## Formation energy and band gap of crystals that contain tellurium

In this example, 9 crystals that contain tellurium are compared. Their formation energy and band gap were calculated with PBE+D3(BJ), using CP2K. The mean atomic mass in the table is not a result of the calculations. It follows directly from the formula. Calculations like these are not able to show that every one of these crystals can be made. A number of them exist only on paper.

```
crystal     structure  formation energy (eV/atom)  band gap (eV)  mean atomic mass (u)
Ga4TeSe2S        P2/m                     -0.5557           0.71                  74.6
As4TeSe4O          Cm                     -0.1760           0.00                  75.9
Sn4Te2SeS5         Pm                     -0.3412           0.00                  80.8
In4TeSe2S        P3m1                     -0.4464           0.22                  97.1
KInTe2         I4/mcm                     -0.7283           0.86                 102.3
BiSbTe2S          R3m                     -0.2439           0.34                 123.6
Sb2Te3           Immm                     -0.0117           0.00                 125.3
Bi2Sb2Te5S         Pm                     -0.2150           0.17                 133.2
BiTe3             R3m                      0.0247           0.00                 147.9
```

In general, the formation energy tends to be lower where the band gap is larger. This is a tendency, not a strict rule. An exception to this tendency is formed by Bi2Sb2Te5S and Sn4Te2SeS5. The band gap of Bi2Sb2Te5S is larger (0.17 eV against 0.00 eV), yet its formation energy (-0.2150 eV/atom) is higher than that of Sn4Te2SeS5 (-0.3412 eV/atom).